## Calculated density, lattice thermal conductivity at 300 K, formation energy and mean nearest-neighbour distance of crystals that contain copper

The table lists the density, lattice thermal conductivity at 300 K, formation energy and mean nearest-neighbour distance of 8 crystals that contain copper, as calculated with PET-OMat-S+D3(BJ) in UPET.

<table>
<tr><th>crystal</th><th>structure</th><th>density (g/cm³)</th><th>lattice thermal conductivity at 300 K (W/(m K))</th><th>formation energy (eV/atom)</th><th>mean nearest-neighbour distance (Å)</th></tr>
<tr><td>Cu2HgGeTe4</td><td>I-42m</td><td>6.70</td><td>2</td><td>−0.046</td><td>2.60</td></tr>
<tr><td>CdCu2GeTe4</td><td>I-42m</td><td>6.06</td><td>3</td><td>−0.101</td><td>2.60</td></tr>
<tr><td>MgCu2GeTe4</td><td>I-42m</td><td>5.48</td><td>4</td><td>−0.198</td><td>2.59</td></tr>
<tr><td>CuInS2</td><td>P3m1</td><td>4.81</td><td>5</td><td>−0.480</td><td>2.34</td></tr>
<tr><td>ZnCu2GeTe4</td><td>I-42m</td><td>6.02</td><td>8</td><td>−0.110</td><td>2.56</td></tr>
<tr><td>CuInS2</td><td>I-42d</td><td>4.82</td><td>8</td><td>−0.547</td><td>2.34</td></tr>
<tr><td>CuInS2</td><td>P-4m2</td><td>4.81</td><td>10</td><td>−0.547</td><td>2.34</td></tr>
<tr><td>CuSi2P3</td><td>Imm2</td><td>3.36</td><td>21</td><td>−0.212</td><td>2.22</td></tr>
</table>

In general, the lattice thermal conductivity at 300 K is lower where the mean nearest-neighbour distance is larger. An exception is seen for ZnCu2GeTe4 and CuInS2 (P3m1): ZnCu2GeTe4 has the larger mean nearest-neighbour distance of the two (2.56 Å against 2.34 Å), yet its lattice thermal conductivity at 300 K is higher (8 W/(m K) against 5 W/(m K)). The 4 crystals that contain germanium have a mean lattice thermal conductivity at 300 K of 4 W/(m K), against 11 W/(m K) for the remaining crystals.